## Computed distance to the site's neighbours and substitution energy of carbon-doped crystals that contain nitrogen

The values below were calculated, not measured. They cover distance to the site's neighbours and substitution energy for 15 carbon-doped crystals that contain nitrogen and were obtained with MACE-MPA-0 in MACE 0.3.16.

```
crystal,crystal structure,defect,mean distance to neighbours (Å),substitution energy (eV)
Ba3NaN,P6_3/mmc,"C-doped, cell of 30 atoms",2.82,2.74
YScIn2N4,R-3m,"C-doped, cell of 32 atoms",2.32,2.28
ScInN2,P4/mmm,"C-doped, cell of 32 atoms",2.31,2.55
Sc2InN3,Immm,"C-doped, +2.4% biaxial strain in the (001) plane, cell of 30 atoms",2.30,2.81
ZrHfN,Pmn2_1,"C-doped, cell of 24 atoms",2.29,1.76
ZrHf3N4,Pm-3m,"C-doped, cell of 32 atoms",2.25,1.04
HfN,rock salt,"C-doped, cell of 32 atoms",2.25,1.09
Zr2HfTi2N5,Cm,"C-doped, cell of 30 atoms",2.24,1.35
Hf3TiN4,Pm-3m,"C-doped, cell of 32 atoms",2.20,1.28
ZrTi4N5,I4/m,"C-doped, cell of 30 atoms",2.14,1.35
Al2GaIn2N5,R3m,"C-doped, cell of 30 atoms",2.05,2.14
Al2GaBP3N,Amm2,"C-doped, cell of 32 atoms",1.97,1.97
BaSiN2,Cmce,"C-doped, cell of 32 atoms",1.82,2.83
BN,wurtzite,"C-doped, cell of 72 atoms",1.55,2.90
SrN2,I4/mmm,"C-doped, cell of 24 atoms",1.21,0.10
```

In this set, substitution energy and distance to the site's neighbours appeared unrelated. The highest substitution energy was found for C-doped BN, at 2.90 eV. The lowest substitution energy was that of C-doped SrN2, at 0.10 eV.